# Calculated band gaps for crystals of space group Pm that contain arsenic

We calculated the band gaps of 11 crystals of space group Pm that contain arsenic with LDA, using SIESTA, and list them in the table. The crystal structures had been relaxed beforehand with a different method, r2SCAN. The column with the mean atomic mass comes from the formula of each crystal, not from the calculations.

```
crystal,band gap (eV),mean atomic mass (u)
InBSbAs,0.0,81
Ga4In4As7P,0.0,81
Al2In2SbAs2P,0.2,73
Ag6AsPS8,0.6,63
Ag6AsPTe8,0.0,111
TaNb2MoAs8,0.0,89
Ga6SbAs2P3,0.3,65
Ga4In4AsP7,0.8,64
Ga7BAs8,0.4,69
Ga2AsP,1.0,61
GaInSbAs,0.0,95
```

Crystals with a higher mean atomic mass tend to have a smaller band gap. Ga4In4AsP7 and Ag6AsPS8 provide a counterexample. The mean atomic mass of Ga4In4AsP7 is higher (64 u against 63 u), but the band gap of Ga4In4AsP7 is larger (0.8 eV against 0.6 eV). Among the crystals, 7 contain phosphorus. Their band gap averages 0.4 eV, while that of the others averages 0.1 eV. The comparison of Ga6SbAs2P3 with Ga4In4AsP7 shows that a similar mean atomic mass (65 u and 64 u) does not imply a similar band gap (0.3 eV and 0.8 eV).